The 6 crystals that contain aluminium in the table below are compared by their effective electron mass, effective hole mass and band gap. Every entry is a calculated value, obtained with r2SCAN+D3(BJ) as implemented in VASP. The geometries were not optimised in these calculations but taken from an earlier relaxation with PBE.

```
crystal    structure  electron mass (mₑ)  hole mass (mₑ)  band gap (eV)
AlGa3O6           R3                 0.3             1.5           3.69
ZnAl6SnN8         Pm                 0.3             0.8           2.72
Al2TeC           R3m                 0.3             0.3           0.37
Al4SbAsP2        R3m                 0.3             0.3           0.57
LaLuAl2O6      I-42m                 0.7             1.1           4.36
AlBiSe3          R3c                 0.8             0.5           1.24
```

Of all the entries, LaLuAl2O6 shows the largest band gap and Al2TeC the smallest: 4.36 eV against 0.37 eV. Read row by row, the table suggests that the effective hole mass mostly follows the band gap upward. The trend fails for LaLuAl2O6 against AlGa3O6: LaLuAl2O6 leads in band gap (4.36 eV against 3.69 eV), but its effective hole mass is smaller (1.1 mₑ against 1.5 mₑ).